The table below lists 7 films that contain oxygen together with their minimum direct gap, mean nearest-neighbour distance and surface energy, all of which were calculated with PBEsol in VASP.

| crystal | crystal structure | film | minimum direct gap (eV) | mean nearest-neighbour distance (Å) | surface energy (J/m²) |
|---|---|---|---|---|---|
| MgSiO3(11-20) | R3c | 4.8 Å | 3.331 | 1.7787 | 1.253 |
| Y2ScAlO6(11-20) | P-6m2 | 7.0 Å | 3.217 | 1.9632 | 1.127 |
| In2O3(100) | C2/m | 11.6 Å | 0.731 | 2.0891 | 0.883 |
| AgAsO2(001) | C2 | 18.9 Å | 2.344 | 1.8979 | 0.325 |
| YNbO4(100) | P2_1 | 10.2 Å | 2.717 | 1.9872 | 1.046 |
| HfTiO4(100) | Pmma | 3.9 Å | 2.993 | 1.8977 | 0.778 |
| SrO(001) | rock salt | 10.3 Å | 2.514 | 2.4841 | 0.571 |

The two ends of the table in surface energy are MgSiO3(11-20), with 1.253 J/m², and AgAsO2(001), with 0.325 J/m², the former having the highest surface energy and the latter the lowest surface energy. On the whole, the minimum direct gap and the surface energy rise together: where the minimum direct gap is larger, the surface energy is mostly higher too, with some exceptions. Compare SrO(001) with In2O3(100): SrO(001) has the larger minimum direct gap, 2.514 eV against 0.731 eV, while its surface energy of 0.571 J/m² is lower than the 0.883 J/m² of In2O3(100).